Results for crystals that contain boron: Poisson's ratio, maximum zone-centre phonon frequency without LO shift, Debye temperature and minimum optical phonon frequency

For 12 crystals that contain boron, Poisson's ratio, maximum zone-centre phonon frequency without LO shift, Debye temperature and minimum optical phonon frequency were calculated with MACE-MPA-0 in MACE and are given in the table.

| crystal | structure | Poisson's ratio | max. phonon at Γ, no LO shift (cm⁻¹) | elastic Debye temperature (K) | min. optical phonon at Γ (cm⁻¹) |
|---|---|---|---|---|---|
| In4BAsP4 | Imm2 | 0.357 | 423.9 | 259.0 | 35 |
| Al3B3Bi2SbAs3 | Cm | 0.309 | 380.0 | 276.2 | 71 |
| Sc5BN6 | R32 | 0.348 | 736.4 | 554.9 | 69 |
| Ga2B3P5 | Imm2 | 0.276 | 488.1 | 516.6 | 85 |
| BaGaBO4 | Pnma | 0.317 | 1198.5 | 399.8 | −118 |
| GaBO3 | R-3c | 0.273 | 1189.4 | 726.3 | 199 |
| Nb2BAs | P6_3/mmc | 0.277 | 485.1 | 505.4 | 103 |
| MnFe7B4 | Cmm2 | 0.216 | 518.9 | 700.1 | 59 |
| InBSbAs | R3m | 0.335 | 466.1 | 223.7 | 58 |
| B3AsP2 | Cm | 0.251 | 582.9 | 721.3 | 137 |
| CoNi3B2 | C2 | 0.317 | 500.7 | 574.3 | 123 |
| CeB6 | Pm-3m | 0.304 | 1316.8 | 639.9 | 191 |

- The highest Debye temperature was found for GaBO3, at 726.3 K. The lowest Debye temperature was that of InBSbAs, at 223.7 K.
- In most pairs of crystals, the one with the higher Debye temperature also had the higher minimum optical phonon frequency.
- MnFe7B4 and Nb2BAs did not fit the tendency. MnFe7B4 had the higher Debye temperature, 700.1 K against 505.4 K, and still the lower minimum optical phonon frequency, 59 cm⁻¹ against 103 cm⁻¹.

The phonon frequencies in the table were recorded with imaginary modes given as negative values. A negative value therefore indicated that the structure was unstable in this form. The calculations did not settle whether all of these crystals can be made, and some have never been made.